Crystals that contain gold: net spin moment per atom, mean nearest-neighbour distance and Fermi velocity

Here are calculated values for 6 crystals that contain gold, covering net spin moment per atom, mean nearest-neighbour distance and Fermi velocity, obtained with PBE using VASP.

| crystal | structure | net moment per atom (μB) | mean nearest-neighbour distance (Å) | mean Fermi velocity (×10⁵ m/s) |
|---|---|---|---|---|
| NiAu | R-3m | 0.2 | 2.69 | 2.889 |
| CoAuC2 | Amm2 | 0.4 | 1.71 | 3.683 |
| FeAu3 | C2/m | 0.8 | 2.78 | 3.827 |
| ZrInFeAu | P4mm | 0.3 | 2.82 | 3.870 |
| MnAu2 | I4/mmm | 1.4 | 2.78 | 7.881 |
| MnAuSn | half-Heusler | 1.4 | 2.76 | 8.326 |

On the whole, a larger net spin moment per atom goes along with a higher Fermi velocity in this set. The trend breaks for CoAuC2 relative to ZrInFeAu, where a larger net spin moment per atom (0.4 μB rather than 0.3 μB) comes with a Fermi velocity that is lower, namely 3.683 ×10⁵ m/s rather than 3.870 ×10⁵ m/s.